The table below lists the density of states near the Fermi level and formation energy of 7 crystals of three elements, calculated with PBE in GPAW. The mean atomic mass requires no calculation of the crystal, as it is fixed by the chemical formula.

```
crystal,structure,DOS within 0.2 eV of the Fermi level (states/eV per atom),formation energy (eV/atom),mean atomic mass (u)
GeSn2C,P6_3mc,0.21,0.649,80.52
LiAgH3,R3c,0.11,0.066,23.57
MgZnSi,P-6m2,0.26,0.019,39.26
BaWGe,P4/nmm,0.44,-0.105,131.27
CaZn2Si2,Imm2,0.25,-0.216,45.40
Li2CrTe2,P-4m2,0.41,-0.539,64.22
TaSnS2,P6_3/mmc,0.35,-0.864,90.94
```

In general, the density of states near the Fermi level is higher where the mean atomic mass is higher, with some exceptions. One departure from the trend concerns GeSn2C and MgZnSi. With a mean atomic mass of 80.52 u, GeSn2C lies above MgZnSi at 39.26 u, but its density of states near the Fermi level, 0.21 states/eV per atom, is lower than that of MgZnSi, 0.26 states/eV per atom. Of the crystals in the table, BaWGe has the highest density of states near the Fermi level at 0.44 states/eV per atom, and LiAgH3 the lowest at 0.11 states/eV per atom.